### Computed values: Young's modulus, elastic constant C33 and elastic constant C13 of crystals of three elements

Below you will find 10 crystals of three elements. Their Young's modulus, elastic constant C33 and elastic constant C13 were calculated with PET-OMat-S, and UPET was the program used.

```
crystal,structure,Young's modulus (GPa),C33 (GPa),C13 (GPa)
CdPb2Cl6,P-31m,29.25,37,26.02
Na5BrCl4,I4/mmm,33.37,44,10.97
CaAl2C2,P-3m1,243.00,235,44.28
SnPbSe2,R-3m,59.16,64,37.75
AgPtSn2,P-3m1,52.51,120,62.31
Cs3As2I9,P-3m1,8.73,10,2.71
TiTaAl2,P4/mmm,175.36,167,97.33
Ru4SiGe,P-6,190.64,323,165.06
GdYN2,P4/mmm,264.23,298,75.82
Al4NiCu3,P4/mmm,87.94,126,122.82
```

The highest Young's modulus belongs to GdYN2, at 264.23 GPa. At the other end sits Cs3As2I9, whose Young's modulus of 8.73 GPa is the lowest in the table. One trend stands out: when the elastic constant C33 is higher, the Young's modulus is in most cases higher too. Not every pair follows it. Compare AgPtSn2 and SnPbSe2: the elastic constant C33 of AgPtSn2 is 120 GPa, that of SnPbSe2 is 64 GPa, but for the Young's modulus we find 52.51 GPa for AgPtSn2 and 59.16 GPa for SnPbSe2, so the Young's modulus of AgPtSn2 is lower.